## Surface energy and mean nearest-neighbour distance of films that contain phosphorus

Each row holds one of 14 films that contain phosphorus, with its surface energy and mean nearest-neighbour distance as calculated by MACE-MPA-0 in MACE.

```
crystal           crystal structure    film  surface energy (J/m²)  mean nearest-neighbour distance (Å)
InP(11-20)                 wurtzite   6.3 Å                   0.52                                 2.54
NbPS(001)                      Immm   6.0 Å                   1.51                                 2.48
InBP2(11-20)                    R3m   5.5 Å                   0.11                                 2.09
AlPO4(100)                      I-4  10.2 Å                   1.08                                 1.58
MoP(10-10)                NiAs type   5.5 Å                   1.63                                 2.43
NiPb3P4(100)                  I-42m   8.9 Å                   0.13                                 2.40
Al2InP3(11-20)                 P3m1   8.0 Å                   0.67                                 2.37
ScCuP2(100)                  P4/nmm   5.4 Å                   1.37                                 2.44
Ca4SbPO(100)                   I4mm  11.3 Å                   0.74                                 2.58
GaIn2As2P(010)                 Imm2   6.2 Å                   0.53                                 2.53
CeRh2P2(100)                 P4/nmm   6.2 Å                   1.08                                 2.47
Li2ZnCdP2(11-20)                R3m   8.4 Å                   0.53                                 2.48
Al3AsP2(010)                   Imm2  11.8 Å                   0.86                                 2.36
ScPO4(100)                      I-4  11.4 Å                   0.86                                 1.60
```

The mean nearest-neighbour distance and the surface energy show no clear relation in this table. For the 4 crystals that contain indium, the surface energy averages 0.46 J/m², compared with 0.98 J/m² for the rest.